The following table summarizes calculated mean nearest-neighbour distance and band gap for 11 crystals that contain cadmium. The calculations employed r2SCAN+D4 as implemented in VASP 6.6.1. The mean atomic mass listed in the table is derived from the composition rather than from the calculations.

```
crystal            mean nearest-neighbour distance (Å)  band gap (eV)  mean atomic mass (u)
CdO (P4_2/mnm)                                   2.166           0.17                 64.20
MgCd2S3 (P3m1)                                   2.487           2.08                 57.55
CdSCl (P2_1/m)                                   2.523           0.00                 59.97
CdS (zinc blende)                                2.538           1.56                 72.23
Cd2SeS (P3m1)                                    2.567           1.23                 83.96
Cd6TeSe3S2 (P3m1)                                2.610           0.40                 91.92
MgCdHg2Te3S (Pm)                                 2.662           0.45                119.09
MgCd2Te3 (P3m1)                                  2.807           1.62                105.32
CdSb (Pbca)                                      2.818           0.36                117.09
Cd2HgTe3 (P3m1)                                  2.829           0.42                134.70
CdHg4Te5 (I-4m2)                                 2.833           0.00                155.28
```

Of all entries, CdHg4Te5 shows the largest mean nearest-neighbour distance, 2.833 Å, whereas the mean nearest-neighbour distance of CdO, 2.166 Å, is the smallest. Crystals with a larger mean nearest-neighbour distance tend to have a higher mean atomic mass. One departure from the trend concerns MgCd2S3 and CdO: the mean nearest-neighbour distance of MgCd2S3 is larger (2.487 Å versus 2.166 Å), yet its mean atomic mass (57.55 u) is lower than that of CdO (64.20 u). The comparison of MgCd2Te3 with CdHg4Te5 is instructive: the mean nearest-neighbour distance is practically equal (2.807 Å versus 2.833 Å), while the mean atomic mass differs clearly (105.32 u versus 155.28 u).